I calculated the Young's modulus, transverse speed of sound, elastic constant C33 and basal-plane thermal expansion coefficient at 300 K of 8 crystals of space group I4_1/amd with PET-OMAD-S in UPET 0.3.1. The results are in the table.

| crystal | Young's modulus (GPa) | transverse speed of sound (km/s) | C33 (GPa) | basal-plane thermal expansion coefficient at 300 K (×10⁻⁶/K) |
|---|---|---|---|---|
| AlAg | 57 | 1.7 | 177.27 | 29.89 |
| SnO2 | 122 | 2.7 | 195.14 | −1.52 |
| CaCrO4 | 82 | 3.1 | 181.59 | 5.06 |
| SrSi2 | 92 | 3.2 | 157.16 | 32.18 |
| TiO2 | 148 | 3.7 | 196.76 | 4.79 |
| Si | 122 | 3.9 | 165.81 | 3.92 |
| YPO4 | 170 | 3.9 | 356.89 | 4.24 |
| ZrCO4 | 297 | 4.8 | 572.29 | 6.00 |

The transverse speed of sound ranges from 1.7 km/s for AlAg to 4.8 km/s for ZrCO4. In most cases, the crystal with the higher transverse speed of sound also has the higher Young's modulus. Not every pair follows the tendency. SrSi2 has a higher transverse speed of sound than SnO2 (3.2 km/s against 2.7 km/s), yet its Young's modulus of 92 GPa is lower than the 122 GPa of SnO2.